Calculated maximum zone-centre phonon frequency without LO shift, density of states near the Fermi level and volume per atom, crystals that contain molybdenum

Runs in VASP 6.6.1 with PBEsol gave the maximum zone-centre phonon frequency without LO shift, density of states near the Fermi level and volume per atom of the 12 crystals that contain molybdenum listed in the table.

```
crystal           max. phonon at Γ, no LO shift (cm⁻¹)  DOS within 0.2 eV of the Fermi level (states/eV per atom)  volume per atom (Å³)
AuMo (CsCl type)                                 113.6                                                        1.6                  16.3
AgMo (Cmme)                                      220.7                                                        0.6                  16.0
AgMo (P2_1/m)                                    228.4                                                        0.5                  16.0
WMo2 (CdI2 type)                                 242.6                                                        0.6                  15.5
CoCuMo2 (P4/mmm)                                 247.7                                                        1.0                  13.0
TaWMo2 (Cmm2)                                    253.1                                                        0.4                  15.9
NbVMo2 (P2/m)                                    276.4                                                        0.7                  15.2
Tl4MoS4 (P-43m)                                  378.5                                                        0.6                  26.7
Al2Mo (P6/mmm)                                   419.9                                                        0.6                  14.9
Li2VMoO4 (C2/m)                                  648.2                                                        0.4                   8.5
MoSO (P4/nmm)                                    722.7                                                        0.5                  13.7
Ti2Mo2CN (I-4m2)                                 759.9                                                        0.8                  12.4
```

Crystals with a larger volume per atom mostly had a lower maximum zone-centre phonon frequency without LO shift. Against this tendency, the maximum zone-centre phonon frequency without LO shift of Tl4MoS4 (378.5 cm⁻¹) was higher than that of WMo2 (242.6 cm⁻¹), even though Tl4MoS4 had the larger volume per atom (26.7 Å³ against 15.5 Å³). Another exception was found for NbVMo2 and CoCuMo2. NbVMo2 showed a larger volume per atom than CoCuMo2, 15.2 Å³ against 13.0 Å³, while its maximum zone-centre phonon frequency without LO shift was higher, 276.4 cm⁻¹ against 247.7 cm⁻¹.